For 7 crystals that contain gold we calculated the minimum direct gap and mean nearest-neighbour distance with PBEsol+D3, using SIESTA, and the results are collected in the table below.

| crystal | minimum direct gap (eV) | mean nearest-neighbour distance (Å) |
|---|---|---|
| LaAuO2 (R-3m) | 2.68 | 2.1086 |
| Au2S (Pn-3m) | 1.95 | 2.2527 |
| AlAuO2 (P6_3/mmc) | 1.79 | 1.9636 |
| Rb2AlAuF6 (Fm-3m) | 1.47 | 2.1291 |
| Sr2AuSb (Heusler) | 0.64 | 3.3514 |
| K3AuO (Pm-3m) | 0.44 | 2.7801 |
| Rb4KNaAu2O2 (P4/mmm) | 0.33 | 2.7279 |

There is a general tendency for the minimum direct gap to be smaller where the mean nearest-neighbour distance is larger. Sr2AuSb and Rb4KNaAu2O2 go against this tendency: with a mean nearest-neighbour distance of 3.3514 Å, Sr2AuSb exceeds Rb4KNaAu2O2 (2.7279 Å) in this respect, yet its minimum direct gap, 0.64 eV, is larger than that of Rb4KNaAu2O2, 0.33 eV. LaAuO2 and Rb2AlAuF6 differ little in mean nearest-neighbour distance, at 2.1086 Å and 2.1291 Å, but clearly in minimum direct gap, at 2.68 eV and 1.47 eV. At one end of the range sits Sr2AuSb, whose mean nearest-neighbour distance is 3.3514 Å, and at the other end sits AlAuO2, with 1.9636 Å.